Below are 7 films with (110) faces that contain germanium with their minimum direct gap, electron affinity and ionisation energy. The values come from calculations with HSE06@PBE, run in GPAW 26.7.0. The structures were not relaxed with the method used here. They were relaxed with r2SCAN first.

| crystal | crystal structure | film | minimum direct gap (eV) | electron affinity (eV) | ionisation energy (eV) |
|---|---|---|---|---|---|
| MgGeP2(110) | I-42d | 6.1 Å | 1.3 | 4.5 | 5.7 |
| SiGe2Sn(110) | I-42d | 4.2 Å, H-capped | 2.6 | 2.7 | 5.3 |
| CdGeP2(110) | I-42d | 8.1 Å | 1.7 | 4.2 | 5.8 |
| Si3Ge(110) | Pmma | 4.1 Å, H-capped | 3.8 | 2.8 | 6.2 |
| GeSnSe2(110) | Cmc2_1 | 8.3 Å | 1.3 | 3.6 | 4.9 |
| SiGeO4(110) | I4_1md | 8.6 Å | 5.0 | 4.9 | 9.8 |
| SiGe(110) | zinc blende | 11.7 Å, H-capped | 1.6 | 3.2 | 4.8 |

- The mean minimum direct gap is 3.2 eV for the 4 crystals that contain silicon and 1.4 eV for the rest.
- Where the ionisation energy is higher, the minimum direct gap is mostly larger as well.
- An exception is MgGeP2(110). It has a higher ionisation energy than SiGe(110) (5.7 eV and 4.8 eV), yet a smaller minimum direct gap (1.3 eV and 1.6 eV).